Mean nearest-neighbour distance, elastic constant C13 and minimum direct gap of crystals that contain cadmium

The table lists the mean nearest-neighbour distance, elastic constant C13 and minimum direct gap of 7 crystals that contain cadmium, calculated with rev-vdW-DF2 in CP2K.

| crystal | structure | mean nearest-neighbour distance (Å) | C13 (GPa) | minimum direct gap (eV) |
|---|---|---|---|---|
| ZnCd3Te4 | P3m1 | 2.79 | 25.6 | 0.43 |
| Cd2SeS | P-4m2 | 2.60 | 46.0 | 0.57 |
| CdI2 | R-3m | 3.04 | 7.8 | 2.11 |
| CdCl2 | R-3m | 2.68 | 11.5 | 3.21 |
| ZnCd3Se3S | R3m | 2.50 | 36.0 | 0.56 |
| Cd2Bi2Se5 | P-3m1 | 2.88 | 27.8 | 0.24 |
| CdBr2 | R-3m | 2.83 | 10.4 | 2.65 |

Crystals with a higher elastic constant C13 mostly had a smaller mean nearest-neighbour distance. Cd2Bi2Se5 and CdCl2 did not follow this tendency. Cd2Bi2Se5 had the higher elastic constant C13 of the two (27.8 GPa against 11.5 GPa), but its mean nearest-neighbour distance of 2.88 Å was larger than the 2.68 Å of CdCl2. Cd2SeS had the highest elastic constant C13 in the table (46.0 GPa), and CdI2 had the lowest elastic constant C13 (7.8 GPa).